Calculated density of states near the Fermi level and change in volume per atom of bismuth-doped crystals

Each row gives the density of states near the Fermi level and change in volume per atom of one of 14 bismuth-doped crystals, as calculated with PBEsol in the unnamed code.

| crystal | crystal structure | defect | DOS within 0.4 eV of the Fermi level (states/eV per atom) | change in volume (%) |
|---|---|---|---|---|
| Th2SbN2 | I4/mmm | Bi-doped, −2% biaxial strain in the (001) plane, cell of 25 atoms | 0.22 | 0.461 |
| Mg6GaSb | Pmm2 | Bi-doped, cell of 32 atoms | 0.43 | 0.932 |
| Pt3Sn | Cmmm | Bi-doped, −1.5% biaxial strain in the (110) plane, cell of 32 atoms | 0.37 | 0.950 |
| Ag | P6_3/mmc | Bi-doped, cell of 48 atoms | 0.27 | 1.456 |
| HfNb3Mo2N6 | P3m1 | Bi-doped, cell of 48 atoms | 0.36 | 2.194 |
| SiSn | R3m | Bi-doped, cell of 30 atoms | 0.20 | 2.613 |
| NbSiAs | P4/nmm | Bi-doped, cell of 24 atoms | 0.25 | 2.615 |
| Ge | diamond | Bi-doped, cell of 32 atoms | 0.19 | 2.911 |
| Pt2SiGe | P2_1/m | Bi-doped, cell of 32 atoms | 0.28 | 3.193 |
| ScS | rock salt | Bi-doped, cell of 54 atoms | 0.46 | 3.202 |
| Sn4TeSe2S5 | Cm | Bi-doped, cell of 24 atoms | 0.23 | 3.259 |
| HfTaCN | Cm | Bi-doped, cell of 24 atoms | 0.29 | 3.292 |
| TaNb2C3 | P2/m | Bi-doped, cell of 24 atoms | 0.33 | 3.824 |
| PtSi | Pnma | Bi-doped, cell of 32 atoms | 0.32 | 4.341 |

Density of states near the Fermi level ranges from 0.19 states/eV per atom for Bi-doped Ge to 0.46 states/eV per atom for Bi-doped ScS. In this table, density of states near the Fermi level and change in volume per atom show no clear relation.